Computed density, elastic constant C12 and elastic constant C33 for crystals that contain nitrogen

For 18 crystals that contain nitrogen, the table gives the density, elastic constant C12 and elastic constant C33 as calculated with PBEsol in the unnamed plane-wave code. Whether every crystal listed can be synthesized is not established by these calculations. Some are known only on paper.

| crystal | structure | density (g/cm³) | C12 (GPa) | C33 (GPa) |
|---|---|---|---|---|
| B4PN3 | P3m1 | 3.38 | 16.7 | 777 |
| H4NF | P6_3mc | 1.03 | 29.9 | 44 |
| GaIn3As2N2 | P-4m2 | 6.18 | 80.6 | 114 |
| MgGeN2 | P3m1 | 4.33 | 96.9 | 276 |
| Mg4Si3SnN8 | P3m1 | 3.70 | 106.3 | 274 |
| ZrHf2TiN4 | I-4m2 | 10.35 | 114.8 | 600 |
| ScAlN2 | P3m1 | 3.39 | 120.2 | 200 |
| Sc2AlN3 | P-3m1 | 4.31 | 125.0 | 484 |
| Al2InN3 | P-3m1 | 6.01 | 133.5 | 531 |
| Ga2InN3 | P-3m1 | 7.86 | 139.3 | 447 |
| YAlInN3 | P3m1 | 6.43 | 142.0 | 381 |
| HfTi2C2N | I4mm | 8.19 | 152.7 | 594 |
| ZrHf2TiC2N2 | P4/mmm | 9.92 | 158.8 | 577 |
| CrMoCN | P-6m2 | 8.04 | 189.4 | 872 |
| TaN | WC type | 15.23 | 216.8 | 859 |
| Ta2NbN3 | P-62c | 12.24 | 221.5 | 687 |
| ZrHfN2 | P4/nmm | 10.65 | 223.3 | 607 |
| Nb2W2CN3 | P3m1 | 12.15 | 225.2 | 796 |

In general, the elastic constant C12 is higher for crystals whose density is higher. Against this tendency, ZrHf2TiN4 has a higher density than YAlInN3 (10.35 g/cm³ and 6.43 g/cm³) and still a lower elastic constant C12 (114.8 GPa and 142.0 GPa). Likewise, GaIn3As2N2 has a higher density than ScAlN2 (6.18 g/cm³ vs. 3.39 g/cm³) but a lower elastic constant C12 (80.6 GPa vs. 120.2 GPa). Crystals that contain zirconium (3 in the table) average 10.31 g/cm³ in density, the others 6.83 g/cm³.